The net spin moment per atom and volume per atom given below for 11 crystals that contain iron were obtained from PBE calculations performed with VASP. The mean atomic mass listed in the table is not a calculated quantity but follows directly from the chemical formula.

| crystal | structure | net moment per atom (μB) | volume per atom (Å³) | mean atomic mass (u) |
|---|---|---|---|---|
| FeNi3Pt4 | P-4m2 | 0.751 | 13.56 | 126.53 |
| Hf3VFe2Si6 | Immm | 0.141 | 14.50 | 72.22 |
| NbCrFe | Cm | 0.000 | 13.51 | 66.92 |
| Nb4FeC3 | P6_3/mmc | 0.232 | 12.64 | 57.94 |
| Fe8Co5Ni3 | P2/m | 2.037 | 11.48 | 57.34 |
| Fe5Co3 | Cmmm | 2.264 | 11.48 | 57.00 |
| FeCoP | Pnma | 0.679 | 10.86 | 48.58 |
| Na3FeAs2 | Ibam | 0.000 | 23.25 | 45.78 |
| Fe6BC | Pmc2_1 | 1.449 | 9.59 | 44.74 |
| V5Fe5Si6 | Amm2 | 0.370 | 12.03 | 43.90 |
| Cr2FeSi2P10 | P2_1/c | 0.268 | 15.60 | 35.05 |

In most cases, a crystal whose net spin moment per atom is larger has a volume per atom that is smaller. The trend does not hold for Cr2FeSi2P10 and NbCrFe. The net spin moment per atom is larger for Cr2FeSi2P10 (0.268 μB) than for NbCrFe (0.000 μB), but the volume per atom of Cr2FeSi2P10, 15.60 Å³, is larger than the 13.51 Å³ of NbCrFe.